I calculated the densities of states near the Fermi level of 7 crystals that contain titanium with optB86b-vdW, using VASP, and collect the results in the table below. I took the crystal structures from earlier relaxations performed with PBEsol. The mean atomic mass follows from the formula and does not depend on the calculations.

| crystal | mean atomic mass (u) | DOS within 0.2 eV of the Fermi level (states/eV per atom) |
|---|---|---|
| ZrTiCo4Si4 (C2/m) | 49 | 0.537 |
| NaTiO2 (R-3m) | 26 | 0.493 |
| Ti3TaSi3Ge (Pm) | 60 | 0.472 |
| HfTi2CN2 (Imm2) | 52 | 0.368 |
| ZrTiSi2Ge2 (C2) | 57 | 0.350 |
| ZrTiSi2 (P2_1/m) | 49 | 0.292 |
| Sr2TiNbO6 (P4/mmm) | 41 | 0.194 |

At 0.537 states/eV per atom, the density of states near the Fermi level of ZrTiCo4Si4 is the highest in the table. The lowest density of states near the Fermi level, 0.194 states/eV per atom, belongs to Sr2TiNbO6. The densities of states near the Fermi level and mean atomic masses in the table do not vary together in any evident manner.